# A table of oxygen interstitials with maximum atomic spin moment and defect formation energy

This table lists 9 oxygen interstitials. For each one it gives the maximum atomic spin moment and defect formation energy. All values were calculated with PBE in VASP 6.6.1.

\begin{tabular}{lrrrr}
\hline
crystal & crystal structure & defect & max. spin moment of an atom (μB) & defect formation energy (eV) \\
\hline
MnSnO3 & R-3 & O interstitial, cell of 41 atoms & 4.4 & 1.9 \\
IrMo3O8 & R-3 & O interstitial, cell of 25 atoms & 1.5 & 1.1 \\
MnIn2FeO6 & P-6m2 & O interstitial, cell of 31 atoms & 3.5 & -0.3 \\
CrMoCN & Pmm2 & O interstitial, cell of 33 atoms & 0.2 & 3.5 \\
SrHfO3 & cubic perovskite & O interstitial, cell of 41 atoms & 0.8 & 2.1 \\
Fe & I4/mmm & O interstitial, cell of 33 atoms & 1.8 & -0.2 \\
AlGaCu2O4 & P2/m & O interstitial, cell of 33 atoms & 0.4 & 0.6 \\
Gd2O3 & Ia-3 & O interstitial, cell of 41 atoms & 6.8 & 6.8 \\
Cu2O & Pn-3m & O interstitial, cell of 25 atoms & 0.4 & 0.2 \\
\hline
\end{tabular}

Sort by the maximum atomic spin moment and look at the defect formation energy. It jumps around. No clear relation. The defect formation energy runs from −0.3 eV for the O interstitial in MnIn2FeO6 up to 6.8 eV for the O interstitial in Gd2O3.

These are neutral defects. Any atom added or removed comes from or goes to the pure element.